**Crystals of space group P3m1 compared by volume per atom and minimum optical phonon frequency**

The values of volume per atom and minimum optical phonon frequency in this table are calculated, not measured. They come from PET-MAD-S 1.6 runs in UPET for 10 crystals of space group P3m1.

| crystal | volume per atom (Å³) | min. optical phonon at Γ (cm⁻¹) |
|---|---|---|
| Si4Ge2SnC3 | 15.3 | 55.10 |
| InBSbN | 17.4 | 73.59 |
| GaIn2As2N | 21.9 | 28.13 |
| Mg2Zn4Se3S3 | 22.2 | 33.33 |
| Si3Sn4C | 24.7 | 35.30 |
| Mg2Cd4Se3S3 | 26.2 | 25.53 |
| Mg2Hg4Se3S3 | 26.8 | 18.29 |
| Al3In3Sb5N | 28.8 | −209.78 |
| In3SbAs2 | 30.5 | 37.05 |
| MgPbSe2 | 32.2 | −29.11 |

The minimum optical phonon frequency tends to fall as the volume per atom rises. Some crystals do not follow this. In3SbAs2 and GaIn2As2N do not fit the tendency. The volume per atom is 30.5 Å³ for In3SbAs2 and 21.9 Å³ for GaIn2As2N. The minimum optical phonon frequency is 37.05 cm⁻¹ for In3SbAs2 and 28.13 cm⁻¹ for GaIn2As2N, so the minimum optical phonon frequency of In3SbAs2 is higher. Mg2Zn4Se3S3 22.2 Å³, Mg2Cd4Se3S3 26.2 Å³, Mg2Hg4Se3S3 26.8 Å³: one element is replaced by the one below it in the same group. The volume per atom goes up every time. The largest volume per atom here is 32.2 Å³, for MgPbSe2. The smallest is 15.3 Å³, for Si4Ge2SnC3.

Any phonon frequency below zero in the table is an imaginary frequency. Such a frequency shows that the structure is not stable as given.